Computed substitution energy, change in volume per atom and distance to the site's neighbours across gold-doped crystals that contain antimony

For each of 7 gold-doped crystals that contain antimony, the substitution energy, change in volume per atom and distance to the site's neighbours were calculated with MACE-MPA-0, using MACE 0.3.16, and are entered in the table.

```
crystal      crystal structure                      defect  substitution energy (eV)  change in volume (%)  mean distance to neighbours (Å)
LaAgPbSb                P4/nmm  Au-doped, cell of 32 atoms                      −0.5                 −0.06                           3.2406
Ca3Ag3SbAs2              P-62m  Au-doped, cell of 54 atoms                      −0.1                 −0.07                           3.1947
Ba2ZnSb2                  Ibam  Au-doped, cell of 30 atoms                       0.1                  0.36                           2.8910
ScPtSb            half-Heusler  Au-doped, cell of 24 atoms                       1.5                  0.87                           2.8232
ZnNiSb            half-Heusler  Au-doped, cell of 24 atoms                       0.5                  3.12                           2.7506
Ni9Sn2Sb                P4/mmm  Au-doped, cell of 48 atoms                       0.8                  1.40                           2.7115
InSb               zinc blende  Au-doped, cell of 32 atoms                       0.3                 −1.34                           2.7037
```

Of all entries, Au-doped ScPtSb shows the highest substitution energy (1.5 eV) and Au-doped LaAgPbSb the lowest (−0.5 eV). On the whole, crystals with a larger distance to the site's neighbours have a lower substitution energy, though not without exception. Against the trend, Au-doped ScPtSb has a substitution energy of 1.5 eV, higher than the 0.3 eV of Au-doped InSb, even though its distance to the site's neighbours of 2.8232 Å is larger than the 2.7037 Å of Au-doped InSb.

Each defect is neutral, and its energy assumes atoms are exchanged with the pure elements.